The table below lists the maximum atomic spin moment and density of states near the Fermi level of 6 crystals of space group P4/mmm, all calculated with rSCAN in VASP. Before these calculations, the structures had been relaxed with a different method, r2SCAN.

| crystal | max. spin moment of an atom (μB) | DOS within 0.2 eV of the Fermi level (states/eV per atom) |
|---|---|---|
| CdCoO2 | 2.68 | 0.2 |
| Mn2Pd5Pt | 4.14 | 0.8 |
| Ba2NbRuO6 | 0.88 | 0.2 |
| Ba2TaRuO6 | 0.81 | 0.2 |
| Mn2Ni5Pt | 3.71 | 0.5 |
| Sr2ZrRuO6 | 1.56 | 0.2 |

The largest maximum atomic spin moment in the table belongs to Mn2Pd5Pt, at 4.14 μB, and the smallest to Ba2TaRuO6, at 0.81 μB. There is a tendency here: where the maximum atomic spin moment is larger, the density of states near the Fermi level is mostly higher as well. Among the crystals, 3 contain ruthenium. Their mean maximum atomic spin moment is 1.08 μB, whereas that of the others is 3.51 μB.